### Crystals that contain silver: effective hole mass, formation energy and mean nearest-neighbour distance

Below are 11 crystals that contain silver with their effective hole mass, formation energy and mean nearest-neighbour distance, all calculated with r2SCAN+D4 using the unnamed code.

| crystal | structure | hole mass (mₑ) | formation energy (eV/atom) | mean nearest-neighbour distance (Å) |
|---|---|---|---|---|
| Ga2AgAsSe2 | I-4m2 | 0.2 | -0.477 | 2.4679 |
| Na2TlAgO2 | I4mm | 0.5 | -0.929 | 2.1522 |
| Na2In3AgS6 | C2/m | 0.5 | -0.986 | 2.6721 |
| Zn2GaAgS4 | I-42m | 0.6 | -0.856 | 2.3199 |
| Zn2AlAgS2O2 | Fmm2 | 0.7 | -1.357 | 2.0350 |
| Zn2AlAgS4 | I-42m | 0.7 | -0.991 | 2.3063 |
| InAg2BS4 | I-4 | 0.8 | -0.511 | 2.1578 |
| Na2Al3AgO6 | C2/m | 1.1 | -2.552 | 2.0395 |
| Ag2SO4 | Fddd | 1.3 | -1.029 | 1.7361 |
| Zn2AlAgO4 | I-42m | 2.2 | -1.848 | 1.8858 |
| Zn2AlAgSO3 | Cm | 2.4 | -1.602 | 1.9459 |

The largest effective hole mass belongs to Zn2AlAgSO3, at 2.4 mₑ, and the smallest effective hole mass to Ga2AgAsSe2, at 0.2 mₑ. Crystals with a larger mean nearest-neighbour distance mostly have a smaller effective hole mass. Compare Zn2AlAgS4 and Na2TlAgO2: Zn2AlAgS4 has the larger mean nearest-neighbour distance (2.3063 Å, 2.1522 Å), but the larger effective hole mass (0.7 mₑ, 0.5 mₑ). Averaged over the 6 crystals that contain oxygen, the effective hole mass is 1.4 mₑ, against 0.6 mₑ for the others.